The table below lists the bulk modulus and density of 13 crystals of space group P4/mmm that contain sulfur, all calculated with PET-OMAD-S in UPET.

| crystal | bulk modulus (GPa) | density (g/cm³) |
|---|---|---|
| CaHf2W2S6 | 99 | 7.65 |
| GeSnS2 | 68 | 4.95 |
| La2PS | 76 | 5.49 |
| Pb4Te2SeS | 46 | 8.12 |
| Pb2TeS | 47 | 7.95 |
| HgPbTeS | 50 | 8.74 |
| Ca2CdCuS4 | 70 | 4.01 |
| CaPbS2 | 57 | 5.33 |
| Ba2TeS | 37 | 4.84 |
| Y2PS | 94 | 4.72 |
| Ca2TeS | 47 | 3.69 |
| Sr2SeS | 49 | 4.21 |
| InTlSeS | 57 | 7.43 |

Knowing the bulk modulus of a crystal in this set tells you little about its density.